## Calculated density of states near the Fermi level and maximum atomic spin moment for crystals of two elements

For 18 crystals of two elements we calculated the density of states near the Fermi level and maximum atomic spin moment with revPBE, using FLEUR MaX-R8.1, and the results are collected in the following table. Before these calculations, the structures were relaxed with a different method, PBE.

\begin{tabular}{lrrr}
\hline
crystal & structure & DOS within 0.2 eV of the Fermi level (states/eV per atom) & max. spin moment of an atom (μB) \\
\hline
NdPt5 & P6/mmm & 3.40 & 3.22 \\
Ni3Pt & Cu3Au type & 1.59 & 0.77 \\
Fe3Co & Cu3Au type & 1.25 & 2.65 \\
NiPt2 & fluorite & 1.23 & 0.91 \\
CoRu7 & Pmmm & 1.19 & 1.16 \\
Co3Ir & Pmm2 & 1.08 & 1.84 \\
ScCo2 & cubic Laves & 1.08 & 1.18 \\
Co5Ru3 & P-6m2 & 1.06 & 1.80 \\
ZrMn2 & cubic Laves & 1.06 & 0.95 \\
Co5Pd3 & P-6m2 & 1.05 & 1.92 \\
MnSb & NiAs type & 0.94 & 3.21 \\
FeNi & P3m1 & 0.91 & 2.60 \\
TiCo & CsCl type & 0.85 & 0.99 \\
CoCu2 & I4/mmm & 0.80 & 1.70 \\
FeCo & CsCl type & 0.67 & 2.84 \\
MnSi & P2\_13 & 0.59 & 1.01 \\
MnSn2 & I4/mcm & 0.56 & 2.44 \\
MnGa & P4/mmm & 0.47 & 2.56 \\
\hline
\end{tabular}

The largest maximum atomic spin moment belongs to NdPt5 (3.22 μB). The smallest maximum atomic spin moment belongs to Ni3Pt (0.77 μB). The density of states near the Fermi level does not follow the maximum atomic spin moment in any obvious direction for this set. Compare NdPt5 and MnSb. Their maximum atomic spin moments are close, at 3.22 μB and 3.21 μB, while the density of states near the Fermi level is 3.40 states/eV per atom for NdPt5 and 0.94 states/eV per atom for MnSb.